For 8 films that contain zinc, the table gives the electron affinity, band gap and ionisation energy as calculated with HSE06@PBE in GPAW. Structural relaxation had been carried out separately, with PBEsol.

```
crystal	crystal structure	film	electron affinity (eV)	band gap (eV)	ionisation energy (eV)
Mg5Zn2O7(100)	C2/m	9.4 Å	2.3	3.8	6.1
Zn2TeSe(100)	Pmn2_1	8.3 Å	3.1	3.0	6.1
ZnSiN2(100)	Pna2_1	5.2 Å	2.9	3.6	6.5
Na2ZnGeO4(110)	C222_1	10.9 Å	2.5	4.4	6.8
Zn2Te3O8(001)	C2/c	11.5 Å	2.2	4.8	7.0
Ta2ZnO6(001)	C2	17.5 Å	1.7	5.6	7.4
MgZn3O4(010)	Cm	6.5 Å	3.8	3.6	7.4
ZnCl2(110)	I-42d	5.8 Å	2.6	5.8	8.4
```

Where the electron affinity is larger, the band gap is mostly smaller. An exception is ZnCl2(110): its electron affinity is larger than that of Mg5Zn2O7(100) (2.6 eV against 2.3 eV), yet its band gap is larger (5.8 eV against 3.8 eV). Of the crystals listed, MgZn3O4(010) has the largest electron affinity, at 3.8 eV, and Ta2ZnO6(001) the smallest electron affinity, at 1.7 eV.